## Density, minimum optical phonon frequency, formation energy and lattice parameter a of crystals of space group I-42m

The table below lists 13 crystals of space group I-42m with their density, minimum optical phonon frequency, formation energy and lattice parameter a, all calculated with SevenNet-0 in SevenNet 0.13.0.

| crystal | density (g/cm³) | min. optical phonon at Γ (cm⁻¹) | formation energy (eV/atom) | a (Å) |
|---|---|---|---|---|
| K2CaSiO4 | 2.62 | -36.0 | -2.3476 | 6.7034 |
| Na3NbO8 | 2.98 | -55.5 | -1.3143 | 6.2863 |
| Ag2HgGeSe4 | 6.03 | 17.2 | -0.2232 | 5.9992 |
| BaHf2SnO6 | 8.16 | -121.6 | -2.9562 | 5.8672 |
| BaSrHf2O6 | 7.82 | -27.5 | -3.4140 | 5.8635 |
| SrSn2PbO6 | 7.51 | -104.1 | -1.8417 | 5.7631 |
| BaSc2HfO6 | 6.37 | -221.7 | -3.2531 | 5.6674 |
| KScZr2O6 | 4.54 | -217.4 | -3.0273 | 5.6373 |
| Cu2ZnSnS4 | 4.48 | 71.4 | -0.4676 | 5.4710 |
| ZnAg2GeS4 | 4.52 | 50.8 | -0.3688 | 5.4080 |
| BaZrAl2O6 | 5.68 | -210.8 | -2.9081 | 5.3591 |
| ZnAg2SiS4 | 4.25 | 44.3 | -0.4712 | 5.3299 |
| ZrHf2SnO8 | 8.27 | -43.1 | -2.9947 | 5.1139 |

There is a tendency for the minimum optical phonon frequency to be higher where the formation energy is higher. BaZrAl2O6 and BaSrHf2O6 go against this: the formation energy of BaZrAl2O6 is higher (-2.9081 eV/atom against -3.4140 eV/atom), yet its minimum optical phonon frequency is lower (-210.8 cm⁻¹ against -27.5 cm⁻¹). Cu2ZnSnS4 has the highest minimum optical phonon frequency in the table at 71.4 cm⁻¹, and BaSc2HfO6 the lowest minimum optical phonon frequency at -221.7 cm⁻¹. Read the negative values in the phonon table as imaginary frequencies. An imaginary frequency tells you the structure is not stable in this form.